**Point defects in crystals that contain magnesium, with calculated maximum gap near the Fermi level and maximum atomic spin moment**

This entry gives maximum gap near the Fermi level and maximum atomic spin moment for 9 point defects in crystals that contain magnesium. The values come from LDA calculations in SIESTA. Structures were relaxed with PBEsol before these calculations.

| crystal | crystal structure | defect | max. gap near the Fermi level (eV) | max. spin moment of an atom (μB) |
|---|---|---|---|---|
| Mg3Zn2O5 | R-3m | Zn vacancy, cell of 39 atoms | 3.02 | 0.202 |
| MgSiN2 | Pna2_1 | N vacancy (site 1 of 2), cell of 31 atoms | 1.91 | 0.271 |
| MgCdSeS | Pmm2 | P-doped, cell of 32 atoms | 1.17 | 0.405 |
| Mg2SiGeO6 | R3 | Ge vacancy, cell of 39 atoms | 3.74 | 0.551 |
| CaMgC2O6 | R-3 | C vacancy, cell of 39 atoms | 3.06 | 0.622 |
| MgCdSn2O6 | R3 | 8.33% N | 0.80 | 0.639 |
| MgF2 | P4_2/mnm | Se-doped, −1% biaxial strain in the (001) plane, cell of 24 atoms | 3.19 | 0.740 |
| MgSiO3 | C2/c | 4.17% N | 3.02 | 0.818 |
| MgZnO2 | P3m1 | 11.1% Mn | 0.73 | 4.399 |

Maximum gap near the Fermi level ranges from 0.73 eV for MgZnO2 with 11.1% Mn to 3.74 eV for the Ge vacancy in Mg2SiGeO6. Sorting by maximum gap near the Fermi level does not put the maximum atomic spin moment in any clear order.